**Computed change in volume per atom and distance to the site's neighbours of silver-doped crystals**

The table below lists the change in volume per atom and distance to the site's neighbours of 9 silver-doped crystals, calculated with GFN1-xTB in tblite 0.8.0.

```
crystal	crystal structure	defect	change in volume (%)	mean distance to neighbours (Å)
PtS	P4_2/m	Ag-doped, cell of 32 atoms	0.79	2.3967
SiGe3Sn4	P3m1	Ag-doped, cell of 32 atoms	-1.40	2.4871
InAs	zinc blende	Ag-doped, cell of 32 atoms	-1.06	2.5478
CoSi2	fluorite	Ag-doped, cell of 24 atoms	4.08	2.5748
Co3RhSi4	R3	Ag-doped, +1.6% biaxial strain in the (0001) plane, cell of 32 atoms	1.27	2.6949
Cu2HgBr4	I-42m	Ag-doped, cell of 35 atoms	-0.25	2.7296
Rh	fcc	Ag-doped, cell of 27 atoms	1.27	2.7724
Pd	fcc	Ag-doped, cell of 27 atoms	0.73	2.8412
CdPb3Te4	R-3m	Ag-doped, cell of 32 atoms	-2.05	2.9680
```

The distance to the site's neighbours did not follow the change in volume per atom in any evident way. The distance to the site's neighbours ranged from 2.3967 Å for Ag-doped PtS to 2.9680 Å for Ag-doped CdPb3Te4.